Calculated values: maximum zone-centre phonon frequency without LO shift, minimum optical phonon frequency and elastic constant C13 of crystals of space group R-3m that contain chlorine

For 7 crystals of space group R-3m that contain chlorine I calculated maximum zone-centre phonon frequency without LO shift, minimum optical phonon frequency and elastic constant C13 with PET-OMat-S+D3(BJ). The runs were done in UPET, and the results are in the table. Unlike the other columns, mean atomic mass follows from the formula and was not calculated.

| crystal | max. phonon at Γ, no LO shift (cm⁻¹) | min. optical phonon at Γ (cm⁻¹) | mean atomic mass (u) | C13 (GPa) |
|---|---|---|---|---|
| InAgCl4 | 346.58 | -99 | 60.75 | 29 |
| LiInCl4 | 345.48 | -99 | 43.93 | 28 |
| Cs4MnAs2Cl12 | 317.20 | 36 | 61.15 | 9 |
| Cs2BrCl | 113.21 | 46 | 95.29 | 11 |
| InAuCl4 | 413.61 | -104 | 75.60 | 13 |
| Zn3CdCl8 | 257.66 | 50 | 49.35 | 9 |
| Li2HCl | 800.16 | 226 | 12.58 | 10 |

As minimum optical phonon frequency goes up, elastic constant C13 mostly goes down: entries with a higher minimum optical phonon frequency usually show a lower elastic constant C13. Compare InAgCl4 with InAuCl4: minimum optical phonon frequency -99 cm⁻¹ against -104 cm⁻¹, so InAgCl4 has the higher minimum optical phonon frequency. Its elastic constant C13, 29 GPa, is still higher than the 13 GPa of InAuCl4. The 3 crystals that contain indium have a mean elastic constant C13 of 23 GPa, the rest a mean of 10 GPa. Negative entries in the phonon table are imaginary frequencies, printed with a minus sign by convention. They mean the structure is not stable in this form.